Calculated band gap, electron affinity and ionisation energy of films that contain nitrogen

Calculated with HSE06@PBE in GPAW, the band gap, electron affinity and ionisation energy of 16 films that contain nitrogen are collected in the table below. All calculations start from structures previously relaxed with PBE.

\begin{tabular}{lrrrrr}
\hline
crystal & crystal structure & film & band gap (eV) & electron affinity (eV) & ionisation energy (eV) \\
\hline
TaNO(001) & P2\_1/c & 10.3 Å & 3.13 & 4.5 & 7.7 \\
BN(110) & zinc blende & 7.7 Å & 3.93 & 3.6 & 7.5 \\
NbNO(110) & I4\_1md & 8.4 Å & 3.12 & 3.9 & 7.0 \\
Al5InN6(10-10) & P31m & 9.6 Å & 3.58 & 3.3 & 6.9 \\
GaN(10-10) & wurtzite & 13.9 Å & 2.66 & 3.9 & 6.5 \\
Al2Ga3N5(110) & – & 8 Å, Al at the surface & 2.67 & 3.6 & 6.3 \\
InAlN2(010) & Pmc2\_1 & 17.4 Å & 1.98 & 4.0 & 6.0 \\
GaInN2(010) & Pmc2\_1 & 17.7 Å & 1.28 & 4.6 & 5.9 \\
Al2GaP2N(100) & I-4m2 & 3.7 Å & 2.28 & 3.3 & 5.6 \\
AlN(10-10) & P6\_3/mmc & 8.6 Å & 2.88 & 2.7 & 5.6 \\
GeSnN2(010) & Ima2 & 7.8 Å & 1.91 & 3.1 & 5.0 \\
YInB2N4(010) & Cm & 4.3 Å & 1.70 & 3.2 & 4.9 \\
Al2Ga2PN3(110) & Fmm2 & 7.2 Å & 1.23 & 3.7 & 4.9 \\
MgHfN2(110) & I-42d & 8.6 Å & 2.37 & 2.3 & 4.7 \\
Ca2NF(11-20) & R-3m & 3.5 Å & 1.60 & 1.7 & 3.3 \\
NbN(110) & I4\_1md & 7.2 Å & 0.45 & 2.4 & 2.8 \\
\hline
\end{tabular}

In general, a higher ionisation energy goes with a larger electron affinity in this table. Compare BN(110) and GaInN2(010). Although the ionisation energy of BN(110) is higher (7.5 eV against 5.9 eV), its electron affinity (3.6 eV) is smaller than the 4.6 eV of GaInN2(010). Among these crystals, GaInN2(010) has the largest electron affinity, at 4.6 eV, while Ca2NF(11-20) has the smallest, at 1.7 eV.